**Point defects in crystals that contain silicon: maximum shift of a host atom and outward shift of the neighbours**

Here are 8 point defects in crystals that contain silicon. For each one the table gives the maximum shift of a host atom and outward shift of the neighbours. These are calculated values, from LAK runs in VASP.

```
crystal    crystal structure                                              defect  max. shift of a host atom (Å)  mean outward shift of neighbours (Å)
Si3Ge4Sn               P-43m                 Sn-on-Si antisite, cell of 32 atoms                           0.18                                  0.18
Mg2Si           antifluorite                 Mg-on-Si antisite, cell of 48 atoms                           0.09                                  0.09
SiGe3                  P-6m2                        Si vacancy, cell of 31 atoms                           0.26                                  0.03
CrSi2                 P6_422                 Si-on-Cr antisite, cell of 27 atoms                           0.21                                  0.02
Si3Ge5                 P-43m  Si-on-Ge antisite (next to 4 Ge), cell of 32 atoms                           0.05                                 −0.05
SiGe7                    R3m          Ge vacancy (site 4 of 7), cell of 31 atoms                           0.34                                 −0.07
Al2Si              CdI2 type                        Si vacancy, cell of 26 atoms                           0.28                                 −0.12
Si5Ge4Sn3               P3m1   Ge-on-Sn antisite (site 3 of 3), cell of 36 atoms                           0.14                                 −0.14
```

The Sn-on-Si antisite in Si3Ge4Sn has the largest outward shift of the neighbours in the table, at 0.18 Å. The Ge-on-Sn antisite in Si5Ge4Sn3 has the smallest outward shift of the neighbours, at −0.14 Å. There is no clear link between maximum shift of a host atom and outward shift of the neighbours in this table.